# Crystals of space group R-3m: density of states near the Fermi level and volume per atom

Calculations with PBE in SIESTA were carried out for 8 crystals of space group R-3m. The table gives the resulting density of states near the Fermi level and volume per atom.

| crystal | DOS within 0.2 eV of the Fermi level (states/eV per atom) | volume per atom (Å³) |
|---|---|---|
| ZrHf4C5 | 0.142 | 12.7 |
| Hf4C3N | 0.148 | 12.5 |
| LiAg | 0.320 | 16.4 |
| Zn4GaAgOs2 | 0.362 | 14.5 |
| La2AgAu4Pb | 0.389 | 23.5 |
| Li6ScPb | 0.787 | 19.8 |
| Li6LaSc | 1.267 | 23.0 |
| Lu | 1.555 | 28.7 |

- There is a general tendency for the density of states near the Fermi level to be higher in crystals whose volume per atom is larger.
- ZrHf4C5 and Hf4C3N run against this tendency. ZrHf4C5 has the larger volume per atom of the two (12.7 Å³ against 12.5 Å³), yet its density of states near the Fermi level is lower (0.142 states/eV per atom against 0.148 states/eV per atom).
- The largest volume per atom in the table belongs to Lu, at 28.7 Å³. The smallest belongs to Hf4C3N, at 12.5 Å³.

As a rule, PBE yields volumes a little above the measured ones. The densities are correspondingly slightly underestimated.